Table of crystals of space group C2/c that contain oxygen with band gaps

The following table holds band gaps of 8 crystals of space group C2/c that contain oxygen, as computed with WC in FLEUR MaX-R8.1. The structures come from an earlier relaxation with PBEsol, a different method from the one used here. The column of mean atomic mass comes from the chemical formula alone.

```
crystal  band gap (eV)  mean atomic mass (u)
BiO2              1.13                 80.33
Cu2PbO2           0.47                 73.26
Cu2PtO2           0.00                 70.83
BiSbO4            2.73                 65.79
CeHfO4            1.99                 63.77
GaAuO3            1.31                 62.94
CeSnO4            1.92                 53.80
LaNbO4            3.62                 49.30
```

The mean atomic mass and the band gap tend to move in opposite directions: a higher mean atomic mass usually comes with a smaller band gap. Not every pair follows the pattern. For BiO2 and Cu2PtO2, the mean atomic masses are 80.33 u and 70.83 u, so BiO2 has the higher mean atomic mass, yet the band gaps are 1.13 eV and 0.00 eV, and the band gap of BiO2 is the larger one. For the band gap, LaNbO4 leads the table with 3.62 eV, and Cu2PtO2 comes last with 0.00 eV.